Maximum atomic spin moment and volume per atom for a set of crystals of three elements

This table summarizes calculated values of maximum atomic spin moment and volume per atom for 13 crystals of three elements. Each value comes from PBE, as implemented in VASP 6.6.1.

```
crystal,structure,max. spin moment of an atom (μB),volume per atom (Å³)
MgNi3C2,P6_422,0.0,9.7
Zr3TaCr2,Fd-3m,0.0,18.5
LaMn12B6,R-3m,1.6,10.6
Zr3VN4,Pm-3m,1.9,11.6
YCo4P12,Im-3,0.0,13.9
YMn8Ni4,I4/mmm,3.0,13.3
NaFeSn,P6_3/mmc,2.7,19.6
Mn2CoNi,Pmmm,2.5,11.2
Ti5CoSb2,I4/mcm,0.0,17.4
La12MgFe6,Immm,1.5,28.3
YAl8Ni4,I4/mmm,0.0,14.5
Nb3Mn8Si,P3m1,1.0,12.8
FeNi4Ru3,R-3m,2.6,12.2
```

Within this table, the maximum atomic spin moment and the volume per atom show no clear relation to each other. In terms of volume per atom, the table spans from MgNi3C2, at 9.7 Å³, up to La12MgFe6, at 28.3 Å³.